# Table of mean nearest-neighbour distance and density for crystals of space group R-3

Calculations with SevenNet-l3i5 in SevenNet gave the mean nearest-neighbour distance and density of 20 crystals of space group R-3. The table shows the results. The mean atomic mass is not a calculated result. It follows from the formula.

| crystal | mean nearest-neighbour distance (Å) | mean atomic mass (u) | density (g/cm³) |
|---|---|---|---|
| KBrF6 | 2.031 | 29.1 | 3.1 |
| LiSbF6 | 1.955 | 30.3 | 3.1 |
| NaBrF6 | 2.006 | 27.1 | 3.2 |
| RbBrF6 | 2.045 | 34.9 | 3.4 |
| C | 1.493 | 12.0 | 3.5 |
| CrSnF6 | 1.987 | 35.6 | 3.8 |
| InAsF6 | 1.936 | 38.0 | 3.8 |
| Mg6TeSeO12 | 1.933 | 27.2 | 4.1 |
| BePdF6 | 1.781 | 28.7 | 4.6 |
| MgAg2C2O6 | 1.578 | 32.7 | 4.7 |
| ZrMoH2O6 | 1.568 | 28.5 | 5.0 |
| Ti2MnCdO6 | 1.951 | 35.9 | 5.1 |
| MnGeO3 | 1.948 | 35.1 | 5.3 |
| CaLa2SnO6 | 2.175 | 53.3 | 5.9 |
| La2TiFeO6 | 2.070 | 47.8 | 6.2 |
| Pr2TiAlO6 | 2.023 | 45.3 | 6.5 |
| La2CrNiO6 | 2.045 | 48.5 | 6.7 |
| LiTaO3 | 1.977 | 47.2 | 6.7 |
| AlFeBi2O6 | 2.041 | 59.7 | 8.3 |
| FeCo6 | 2.462 | 58.5 | 8.8 |

Along NaBrF6 3.2 g/cm³, KBrF6 3.1 g/cm³, RbBrF6 3.4 g/cm³, only one element is replaced, each time by the next one down its group. The density changes direction along the way. In most cases, a higher density comes with a higher mean atomic mass. ZrMoH2O6 and RbBrF6 go against this trend. ZrMoH2O6 has the higher density of the two, 5.0 g/cm³ against 3.4 g/cm³. Yet its mean atomic mass is lower: 28.5 u against 34.9 u. RbBrF6 is less dense than ZrMoH2O6, although its atoms are heavier. The reason is that they take up more room: 16.81 Å³ per atom against 9.45 Å³. We can split the table in two. The 3 crystals that contain iron average 7.8 g/cm³ in density. The others average 4.6 g/cm³.